## Results for crystals with the spinel structure that contain selenium: lattice parameter a and density

The table lists the lattice parameter a and density of 7 crystals with the spinel structure that contain selenium, which we calculate with PET-OMat-S in UPET 0.3.1. The mean atomic mass does not come from the calculations: it follows from the formula.

```
crystal    a (Å)  density (g/cm³)  mean atomic mass (u)
MgSc2Se4  11.240              4.0                 61.44
ZnAl2Se4  10.693              4.7                 62.18
Sc2ZnSe4  11.083              4.6                 67.31
Cr2CuSe4  10.393              5.7                 69.06
Mn2ZnSe4  10.693              5.3                 70.16
Co2NiSe4   9.883              6.8                 70.35
Y2ZnSe4   11.534              4.8                 79.87
```

Crystals with a larger lattice parameter a mostly have a lower density. The tendency does not hold for Y2ZnSe4 and Sc2ZnSe4. Although Y2ZnSe4 has the larger lattice parameter a of the two, 11.534 Å against 11.083 Å, its density of 4.8 g/cm³ is higher than the 4.6 g/cm³ of Sc2ZnSe4. Averaged over the 4 crystals that contain zinc, the lattice parameter a is 11.001 Å, against 10.505 Å for the remaining crystals.